# Crystals of two elements compared by density of states near the Fermi level and density

GPAW calculations with PBE give the density of states near the Fermi level and density of the 9 crystals of two elements listed here.

```
crystal           DOS within 0.2 eV of the Fermi level (states/eV per atom)  density (g/cm³)
ScAl (CsCl type)                                                       0.43            3.100
Al2Ga (Immm)                                                           0.40            3.978
Ta2Te5 (I4/mmm)                                                        0.66            4.729
AlIn3 (P-6m2)                                                          0.46            6.183
TiTe (rock salt)                                                       1.79            6.310
GaIn (CsCl type)                                                       0.42            6.570
GaPb (R-3m)                                                            0.46            8.679
TaO2 (rutile)                                                          0.41            9.814
InAu (CsCl type)                                                       0.43           12.074
```

The density appears unrelated to the density of states near the Fermi level within this set. The density is highest for InAu, at 12.074 g/cm³, and lowest for ScAl, at 3.100 g/cm³. Crystals that contain aluminium (3 in total) average 4.420 g/cm³ in density, the others 8.029 g/cm³.